### Density of states near the Fermi level and maximum shift of a host atom of point defects in crystals that contain phosphorus

Unnamed-code calculations at the LDA level gave the density of states near the Fermi level and maximum shift of a host atom of the 9 point defects in crystals that contain phosphorus listed here.

```
crystal     crystal structure                                                                 defect  DOS within 0.4 eV of the Fermi level (states/eV per atom)  max. shift of a host atom (Å)
Co2P                   I4/mmm  Co vacancy, +1.5% biaxial strain in the (001) plane, cell of 23 atoms                                                       0.62                           0.06
LiFeP                  P4/nmm                                           Fe vacancy, cell of 23 atoms                                                       0.45                           0.04
Nb4P3C                   P3m1                             Nb vacancy (site 7 of 8), cell of 47 atoms                                                       0.42                           0.27
BaPtP                   P2_13                                           Ba vacancy, cell of 23 atoms                                                       0.38                           0.17
MgZn2As2P4              P-42m                                           Mg vacancy, cell of 35 atoms                                                       0.29                           0.78
MnRhP4                   P2/m                                       H interstitial, cell of 25 atoms                                                       0.25                           0.10
Mg4P2Se                P4/mmm                                            P vacancy, cell of 27 atoms                                                       0.24                           0.22
Al2Ga4PN5                P3m1                              N vacancy (site 3 of 5), cell of 35 atoms                                                       0.12                           0.56
Ga5AsP2N2                 R3m                                       H interstitial, cell of 41 atoms                                                       0.09                           0.75
```

The density of states near the Fermi level tends to be lower where the maximum shift of a host atom is larger. The Nb vacancy in Nb4P3C runs against this: its maximum shift of a host atom is larger than that of the H interstitial in MnRhP4 (0.27 Å against 0.10 Å), but its density of states near the Fermi level is higher (0.42 states/eV per atom against 0.25 states/eV per atom). The maximum shift of a host atom is largest for the Mg vacancy in MgZn2As2P4 (0.78 Å) and smallest for the Fe vacancy in LiFeP (0.04 Å).